Using PBE in Quantum ESPRESSO, we calculated the electron affinity and band gap of 14 films with (11-20) faces that contain arsenic, and the results are listed below.

| crystal | crystal structure | film | electron affinity (eV) | band gap (eV) |
|---|---|---|---|---|
| CaCdAsCl(11-20) | P-6m2 | 7.0 Å | 2.830 | 1.7 |
| Ga3Sb2As(11-20) | P3m1 | 6.4 Å | 4.498 | 0.2 |
| AlGaAsN(11-20) | P3m1 | 9.0 Å | 4.610 | 0.2 |
| Al2Ga2AsP3(11-20) | R3m | 5.9 Å | 4.981 | 0.5 |
| Al5Ga5As6P4(11-20) | – | 10 Å, P at the surface | 4.421 | 0.9 |
| InBBiAs(11-20) | R3m | 8.3 Å | 4.032 | 0.4 |
| In5SbAsP3(11-20) | R3m | 4.3 Å | 3.620 | 1.6 |
| Al2Ga3As4P(11-20) | R3m | 4.0 Å | 3.654 | 1.8 |
| In5As2P2N(11-20) | R3m | 8.3 Å | 4.424 | 0.7 |
| Ga2In3As3P2(11-20) | R3m | 8.4 Å | 3.979 | 1.1 |
| In2SbAs(11-20) | R3m | 6.8 Å | 4.350 | 0.4 |
| Li2Zn2AsP(11-20) | R3m | 8.3 Å | 2.924 | 1.1 |
| Ga3SbAs2(11-20) | P3m1 | 6.3 Å | 4.575 | 0.3 |
| Ga5As4P(11-20) | R3m | 6.0 Å | 4.695 | 0.4 |

The largest electron affinity in the table belongs to Al2Ga2AsP3(11-20) (4.981 eV). The smallest electron affinity belongs to CaCdAsCl(11-20) (2.830 eV). In most cases, the crystals with a larger electron affinity show a smaller band gap. Counterexample: Al2Ga2AsP3(11-20), electron affinity 4.981 eV, band gap 0.5 eV, against Ga3Sb2As(11-20), electron affinity 4.498 eV, band gap 0.2 eV. The electron affinity is larger for Al2Ga2AsP3(11-20), the band gap larger. A further exception is In5As2P2N(11-20) compared with InBBiAs(11-20). Its electron affinity is larger, 4.424 eV against 4.032 eV, but its band gap of 0.7 eV is larger than the 0.4 eV of InBBiAs(11-20).